## Calculated density of states near the Fermi level and maximum zone-centre phonon frequency without LO shift of crystals with the rock-salt structure

Calculated values of density of states near the Fermi level and maximum zone-centre phonon frequency without LO shift for 8 crystals with the rock-salt structure are collected in the table. All calculations used rev-vdW-DF2 and were run in VASP 6.6.1.

| crystal | DOS within 0.2 eV of the Fermi level (states/eV per atom) | max. phonon at Γ, no LO shift (cm⁻¹) |
|---|---|---|
| HfN | 0.3 | 502.3 |
| ZrN | 0.3 | 493.6 |
| TiN | 0.4 | 525.3 |
| CdTe | 0.5 | 79.3 |
| NbN | 0.5 | 399.2 |
| WC | 0.5 | 406.2 |
| TaSi | 0.6 | 360.4 |
| ZrS | 0.7 | 252.9 |

The density of states near the Fermi level broadly decreases as the maximum zone-centre phonon frequency without LO shift increases across the table. One departure from this trend concerns TaSi and CdTe. Although the maximum zone-centre phonon frequency without LO shift of TaSi is higher (360.4 cm⁻¹ versus 79.3 cm⁻¹), its density of states near the Fermi level is higher (0.6 states/eV per atom versus 0.5 states/eV per atom). The 4 crystals that contain nitrogen have a mean density of states near the Fermi level of 0.4 states/eV per atom, the others one of 0.6 states/eV per atom.